Calculations were carried out with SevenNet at the SevenNet-l3i5 level for 11 selenium vacancies. The outward shift of the neighbours and defect formation energy obtained are listed below.

| crystal | crystal structure | defect | mean outward shift of neighbours (Å) | defect formation energy (eV) |
|---|---|---|---|---|
| Zn6TeSe3S2 | P3m1 | Se vacancy (site 1 of 3), cell of 35 atoms | -0.4 | 3.69 |
| MgZnSe2 | R3m | Se vacancy (next to 3 Mg and 1 Zn), cell of 27 atoms | -0.4 | 3.88 |
| ZnCd2SeS2 | P3m1 | Se vacancy, cell of 23 atoms | -0.3 | 2.30 |
| Cd2TeSe | C222 | Se vacancy (site 2 of 2), cell of 23 atoms | -0.2 | 2.67 |
| Ge3SnSe3S | R3m | Se vacancy (site 2 of 3), cell of 31 atoms | -0.2 | 1.58 |
| Zn2SeS | P-4m2 | Se vacancy, cell of 31 atoms | -0.1 | 3.56 |
| Zn5Se2S3 | Cm | Se vacancy (site 2 of 2), cell of 29 atoms | -0.1 | 3.41 |
| WTeSe | – | Se vacancy, sheet, cell of 35 atoms | 0.0 | 2.42 |
| SrSe | I4/mmm | Se vacancy, +3% biaxial strain in the (001) plane, cell of 31 atoms | 0.1 | -0.43 |
| Na2SeO | P4/mmm | Se vacancy, cell of 31 atoms | 0.2 | 0.08 |
| Li2Se | Immm | Se vacancy, +0.5% biaxial strain in the (110) plane, cell of 23 atoms | 0.2 | 0.50 |

Crystals with a higher defect formation energy tend to have a smaller outward shift of the neighbours. The Se vacancy in Zn2SeS goes against this: its defect formation energy is higher than that of the Se vacancy in ZnCd2SeS2 (3.56 eV against 2.30 eV), yet its outward shift of the neighbours is larger (-0.1 Å against -0.3 Å). A further exception is observed for the Se vacancy in Zn5Se2S3 and the Se vacancy in Ge3SnSe3S: the defect formation energy of the Se vacancy in Zn5Se2S3 is higher (3.41 eV against 1.58 eV), but its outward shift of the neighbours is larger than that of the Se vacancy in Ge3SnSe3S (-0.1 Å against -0.2 Å). The defect formation energy ranges from -0.43 eV for the Se vacancy in SrSe to 3.88 eV for the Se vacancy in MgZnSe2. Only neutral defects are treated here, and the pure elements serve as the reservoir for exchanged atoms in the energies.